## A table of crystals of space group P2/m that contain oxygen with their minimum direct gap, effective electron mass and lattice parameter a

The table lists 6 crystals of space group P2/m that contain oxygen with their minimum direct gap, effective electron mass and lattice parameter a, calculated with LDA in VASP 6.6.1.

| crystal | minimum direct gap (eV) | electron mass (mₑ) | a (Å) |
|---|---|---|---|
| ScInCu2O4 | 1.583 | 0.67 | 5.601 |
| Mg4ZnCdO6 | 2.761 | 0.31 | 5.228 |
| ZrHf3O8 | 3.736 | 0.84 | 4.787 |
| GaInCu2O4 | 0.813 | 0.49 | 5.414 |
| Mg4CdHgO6 | 1.487 | 0.27 | 5.290 |
| AlInCu2O4 | 1.356 | 0.59 | 5.361 |

A larger minimum direct gap tends to go with a smaller lattice parameter a in this table. The tendency does not hold for ScInCu2O4 and AlInCu2O4. Although ScInCu2O4 has the larger minimum direct gap, 1.583 eV compared with 1.356 eV, its lattice parameter a of 5.601 Å is larger than the 5.361 Å of AlInCu2O4.

Averaged over the 3 crystals that contain indium, the lattice parameter a is 5.459 Å. For the remaining crystals the mean is 5.102 Å. ScInCu2O4 has the largest lattice parameter a in the table, 5.601 Å, and ZrHf3O8 the smallest, 4.787 Å.